The Poisson's ratio and basal-plane product of resistivity and mean free path shown here were obtained from PBEsol calculations in the unnamed plane-wave code for 9 crystals that contain copper.

\begin{tabular}{lrrr}
\hline
crystal & structure & Poisson's ratio & basal-plane product of resistivity and mean free path (×10⁻¹⁶ Ω m²) \\
\hline
In2CuAu & P-3m1 & 0.403 & 8.393 \\
NiCuSn & I4mm & 0.391 & 9.136 \\
GaCuAg & P3m1 & 0.387 & 7.470 \\
Zn2CdCu & P4/mmm & 0.380 & 10.233 \\
Al3CuAg & P3m1 & 0.367 & 12.684 \\
Al4CuRh & I422 & 0.366 & 8.919 \\
ZrAlCuAg & P4mm & 0.346 & 10.790 \\
CuAuSn2 & P-3m1 & 0.346 & 8.987 \\
TaAlCoCu & P4mm & 0.300 & 8.899 \\
\hline
\end{tabular}

No clear relation between Poisson's ratio and basal-plane product of resistivity and mean free path could be seen in this table. Al3CuAg and Al4CuRh had almost the same Poisson's ratio (0.367 and 0.366), but their basal-plane product of resistivity and mean free path differed clearly, at 12.684 ×10⁻¹⁶ Ω m² and 8.919 ×10⁻¹⁶ Ω m².